For 6 crystals of space group Cm that contain fluorine, I computed the volume per atom, density, effective electron mass and band gap with VASP at the r2SCAN level, and the results are collected in the following table.

| crystal | volume per atom (Å³) | density (g/cm³) | electron mass (mₑ) | band gap (eV) |
|---|---|---|---|---|
| Ga4As3F3 | 18.59 | 5.009 | 0.1 | 1.32 |
| Ga4N3F3 | 11.15 | 5.629 | 0.2 | 0.93 |
| GaInH6N2F6 | 9.87 | 3.498 | 0.5 | 5.59 |
| BaMgI2F2 | 27.76 | 4.521 | 0.9 | 3.05 |
| BaMgBr2F2 | 23.44 | 4.243 | 0.9 | 4.63 |
| BaMgCl2F2 | 21.16 | 3.538 | 1.0 | 5.70 |

The density ranges from 3.498 g/cm³ for GaInH6N2F6 to 5.629 g/cm³ for Ga4N3F3. Crystals with a higher density mostly have a smaller band gap. The tendency does not hold for BaMgCl2F2 and GaInH6N2F6. The density is 3.538 g/cm³ for BaMgCl2F2 and 3.498 g/cm³ for GaInH6N2F6, so it is higher for BaMgCl2F2, whereas the band gap of BaMgCl2F2 (5.70 eV) is larger than that of GaInH6N2F6 (5.59 eV). The series BaMgCl2F2 3.538 g/cm³, BaMgBr2F2 4.243 g/cm³, BaMgI2F2 4.521 g/cm³ differs in one element only, taken from successive rows of one group. Along it, the density rises each time.